### Calculated density and mean nearest-neighbour distance, crystals of space group Pm

Calculations with PBE in GPAW gave the density and mean nearest-neighbour distance of 10 crystals of space group Pm, which are listed in the table. Mean atomic masses were taken from the formulas, not from the calculations.

| crystal | density (g/cm³) | mean nearest-neighbour distance (Å) | mean atomic mass (u) |
|---|---|---|---|
| NiPtSiGe | 10.1 | 2.3851 | 88.62 |
| Al3In3Co2Au2 | 8.6 | 2.5640 | 93.72 |
| InNiCuSb | 8.4 | 2.6102 | 89.70 |
| Sn4Pb2Se3S3 | 6.2 | 2.8813 | 101.86 |
| Ge3SnC4 | 5.8 | 1.8126 | 48.08 |
| Cd5HgTeSe2S3 | 5.5 | 2.6081 | 95.36 |
| Ge4SeS3 | 4.5 | 2.5548 | 58.21 |
| TaVS5 | 4.2 | 2.3300 | 56.03 |
| Si2GeC | 3.7 | 2.0152 | 35.20 |
| Si5GeP8 | 2.6 | 2.2578 | 32.92 |

- A higher mean atomic mass tended to go with a higher density in this table.
- Not every pair followed it. Sn4Pb2Se3S3 had a higher mean atomic mass than NiPtSiGe (101.86 u against 88.62 u), but a density of 6.2 g/cm³, which was lower than the 10.1 g/cm³ of NiPtSiGe.
- Sn4Pb2Se3S3 is the less dense of the two although its atoms are heavier. The reason is that they take up more room, with a volume per atom of 27.3 Å³ against 14.6 Å³ for NiPtSiGe.
- The density ranged from 2.6 g/cm³ for Si5GeP8 to 10.1 g/cm³ for NiPtSiGe.